Calculations with PBEsol in the unnamed code give the band gap and mean nearest-neighbour distance of the 12 single layers collected in the table.

| crystal | band gap (eV) | mean nearest-neighbour distance (Å) |
|---|---|---|
| LaTe3 | 0.000 | 2.962 |
| BiSb3Te5Se | 0.728 | 2.951 |
| Bi2Sb2Te3Se3 | 0.826 | 2.897 |
| LuInAsCl | 1.574 | 2.773 |
| Sc2SbAsTe3Se3 | 0.923 | 2.707 |
| WMoTe2Se2 | 0.000 | 2.598 |
| CeTeO | 0.000 | 2.581 |
| CrIBr2 | 1.370 | 2.531 |
| CdFePBr | 0.000 | 2.449 |
| SiGeP2 | 1.634 | 2.295 |
| CdGeSn2O4 | 1.446 | 2.092 |
| FeNiO4 | 0.000 | 1.855 |

In this table, band gap and mean nearest-neighbour distance show no clear relation to each other. The largest mean nearest-neighbour distance in the table belongs to LaTe3, at 2.962 Å, and the smallest to FeNiO4, at 1.855 Å.